The table below covers 13 point defects in crystals that contain cobalt. The density of states near the Fermi level and defect formation energy in it were calculated with PBEsol, using VASP.

```
crystal	crystal structure	defect	DOS within 0.4 eV of the Fermi level (states/eV per atom)	defect formation energy (eV)
Co3S4	Fd-3m	Co vacancy (4-fold site), cell of 27 atoms	0.60	1.6
TiCo2	cubic Laves	Ti-on-Co antisite, cell of 24 atoms	1.33	1.3
Co2Ir	CdI2 type	Co-on-Ir antisite, cell of 27 atoms	1.32	-0.3
Fe4Co3Rh	P4/mmm	Co vacancy (site 3 of 3), cell of 31 atoms	0.81	1.8
CoNiO3	R-3	Ni-on-Co antisite, cell of 40 atoms	0.54	0.8
Co2Sb	P4/nmm	Sb-on-Co antisite (12-fold site), cell of 24 atoms	1.26	1.9
Co4WMo	F-43m	Mo-on-Co antisite, cell of 24 atoms	1.48	0.8
NbAlCo2	Heusler	Nb-on-Co antisite, cell of 32 atoms	0.66	1.9
FeCoNi	I4mm	Co-on-Fe antisite, cell of 27 atoms	1.12	0.0
CoSbS	Pmn2_1	S-on-Sb antisite, cell of 24 atoms	0.34	0.2
CoNi4Si10	Immm	Co-on-Ni antisite (site 2 of 2), cell of 30 atoms	0.19	-0.7
CoNiSi4	R-3m	Si-on-Ni antisite, cell of 24 atoms	0.26	3.1
Al6CoNiRu4	Cmmm	Co-on-Al antisite (14-fold site), cell of 36 atoms	0.62	2.2
```

For density of states near the Fermi level and defect formation energy, there's no clear pattern across the table. Among these crystals, the Si-on-Ni antisite in CoNiSi4 has the highest defect formation energy, 3.1 eV, while the Co-on-Ni antisite in CoNi4Si10 has the lowest, −0.7 eV. If you look at the Ti-on-Co antisite in TiCo2 and the Co-on-Ir antisite in Co2Ir, the density of states near the Fermi level is close, 1.33 states/eV per atom versus 1.32 states/eV per atom, but the defect formation energy is 1.3 eV versus −0.3 eV, which is a clear difference.

So the defects are taken as neutral, and each energy refers to atoms being exchanged with the pure elements.